# Computed gap between filled and empty levels, maximum atomic spin moment, change in volume per atom and substitution energy for fluorine-doped crystals

The table lists the gap between filled and empty levels, maximum atomic spin moment, change in volume per atom and substitution energy of 8 fluorine-doped crystals, all calculated with PBEsol in the unnamed plane-wave code.

```
crystal	crystal structure	defect	gap between filled and empty levels (eV)	max. spin moment of an atom (μB)	change in volume (%)	substitution energy (eV)
CaSeO4	I4_1/a	F-doped, cell of 24 atoms	0.5	0.164	1.997	-0.6
Ca2PtO4	Pbam	F-doped, cell of 28 atoms	0.1	0.429	1.496	-0.3
Li2MnO3	C2/m	F-doped, cell of 36 atoms	0.3	2.880	1.266	-0.4
ScAl3O6	R3	F-doped, cell of 40 atoms	0.0	0.169	1.020	2.7
Y2Ti2O7	Fd-3m	F-doped, cell of 44 atoms	0.2	0.203	0.375	0.0
MoO2	fluorite	F-doped, cell of 48 atoms	0.0	1.349	0.285	0.6
LiLa2FeO6	R-3	F-doped, cell of 40 atoms	0.0	2.097	0.168	-1.7
InAgSe2O8	C2/m	F-doped, cell of 48 atoms	0.0	0.318	-0.790	-0.6
```

In general, a larger gap between filled and empty levels goes with a larger change in volume per atom in this table. Compare F-doped Li2MnO3 and F-doped Ca2PtO4. Although the gap between filled and empty levels of F-doped Li2MnO3 is larger (0.3 eV against 0.1 eV), its change in volume per atom (1.266 %) is smaller than the 1.496 % of F-doped Ca2PtO4. For the defects, which are neutral, the energies assume that atoms are exchanged with the pure elements.